### Crystals of space group R3m: calculated elastic constant C33, elastic constant C13 and formation energy

For 17 crystals of space group R3m we collect here the elastic constant C33, elastic constant C13 and formation energy, obtained from calculations with MACE-MPA-0 in MACE.

| crystal | C33 (GPa) | C13 (GPa) | formation energy (eV/atom) |
|---|---|---|---|
| TaGaC2 | 209 | 108.50 | 0.282 |
| SiSn2Pb | 62 | 27.65 | 0.215 |
| ZrSiC2 | 238 | 93.35 | 0.139 |
| Cu3Ag3Sn2 | 123 | 67.93 | 0.098 |
| GeSn9 | 55 | 27.63 | 0.020 |
| GaIn4As5 | 97 | 31.66 | -0.251 |
| GaAuSe2 | 33 | 10.82 | -0.273 |
| AlGaIn3As5 | 105 | 32.29 | -0.284 |
| Ga3In2P5 | 137 | 43.53 | -0.317 |
| HfWGeC | 240 | 102.59 | -0.387 |
| YTaNi2Sn2 | 170 | 78.75 | -0.414 |
| AlGa6As3P4 | 146 | 42.58 | -0.420 |
| Zn3Hg2Se4S | 99 | 32.25 | -0.497 |
| NbVPC | 243 | 137.05 | -0.604 |
| ZnAlSeN | 223 | 69.66 | -0.644 |
| GaAsO3 | 104 | 18.85 | -1.607 |
| TiGe2SnO6 | 101 | 38.81 | -1.906 |

The formation energy is highest for TaGaC2 (0.282 eV/atom) and lowest for TiGe2SnO6 (-1.906 eV/atom). The formation energy does not follow the elastic constant C33 in any recognisable way across this set.